For 13 crystals of three elements, the mean nearest-neighbour distance and density were calculated with PBEsol, using VASP. The results are given in the following table.

\begin{tabular}{lrrr}
\hline
crystal & structure & mean nearest-neighbour distance (Å) & density (g/cm³) \\
\hline
La4C2N5 & C2/m & 1.9033 & 7.0 \\
ScNbO4 & Cmmm & 1.9916 & 4.7 \\
Ga2InN3 & P-3m1 & 2.1603 & 7.8 \\
LaCo2B2 & I4/mmm & 2.1825 & 7.2 \\
WMoS4 & Cmmm & 2.3535 & 6.3 \\
Cr3Ga2Fe3 & Amm2 & 2.4291 & 8.2 \\
TiCuAs & P6\_3/mmc & 2.4331 & 7.1 \\
AlPbP & P3m1 & 2.4888 & 5.8 \\
HgPtSi2 & P-3m1 & 2.5364 & 10.0 \\
Mg5ZnSe6 & P4/mmm & 2.6853 & 4.6 \\
Ge3SnSe4 & Pm & 2.6950 & 5.9 \\
In2NiAg3 & Pm & 2.7720 & 10.0 \\
Ba3Se2S & Immm & 3.2133 & 4.9 \\
\hline
\end{tabular}

Among these crystals, La4C2N5 had the smallest mean nearest-neighbour distance (1.9033 Å) and Ba3Se2S the largest (3.2133 Å). No clear relation between the mean nearest-neighbour distance and the density was evident in this table.